This memo covers 17 crystals of space group C2/m. Their mean nearest-neighbour distance and density come from PET-OMat-S calculations run in UPET 0.3.1 and are given in the table that follows. The mean atomic mass follows from the formula, so it does not depend on the method used.

| crystal | mean atomic mass (u) | mean nearest-neighbour distance (Å) | density (g/cm³) |
|---|---|---|---|
| Si7Ge | 33.65 | 2.37 | 2.692 |
| CoCu2 | 62.01 | 2.48 | 8.962 |
| IrTe2 | 149.14 | 2.66 | 10.009 |
| NiCu6 | 62.85 | 2.52 | 8.996 |
| Fe6Ru | 62.31 | 2.47 | 8.624 |
| Co4Pd3 | 79.28 | 2.49 | 10.144 |
| ZrHf2C3 | 80.71 | 2.32 | 10.549 |
| TaPt5 | 192.73 | 2.76 | 20.247 |
| Sr2CdTeO6 | 51.12 | 2.10 | 5.923 |
| Ge3Sn2Se5 | 85.02 | 2.81 | 5.686 |
| Pt6SiGe3 | 141.65 | 2.58 | 14.515 |
| Fe3Ni | 56.56 | 2.48 | 8.145 |
| FeRuBi2O6 | 67.09 | 2.05 | 8.605 |
| Ca4AsPI2 | 65.00 | 3.00 | 3.509 |
| Ni2Ag3 | 88.20 | 2.57 | 9.850 |
| IrRu | 146.64 | 2.69 | 17.232 |
| TaNbMo2 | 116.44 | 2.77 | 11.428 |

The highest density in the table belongs to TaPt5, and the lowest density belongs to Si7Ge. The table shows a positive tendency between density and mean atomic mass. A higher density mostly comes with a higher mean atomic mass.

CoCu2 and Ge3Sn2Se5 go against this tendency. The density of CoCu2 (8.962 g/cm³) is higher than that of Ge3Sn2Se5 (5.686 g/cm³), yet its mean atomic mass (62.01 u) is lower than the mean atomic mass of Ge3Sn2Se5 (85.02 u). Ge3Sn2Se5 has heavier atoms than CoCu2, yet it is less dense. This follows from the volume per atom, 24.831 Å³ for Ge3Sn2Se5 against 11.489 Å³ for CoCu2, because density is mean atomic mass divided by volume per atom. IrTe2 and Co4Pd3 have nearly the same density (10.009 g/cm³ and 10.144 g/cm³), but clearly different mean atomic mass: 149.14 u against 79.28 u.

Keep in mind that these calculations say nothing about whether every crystal listed can actually be made. Some are known only on paper.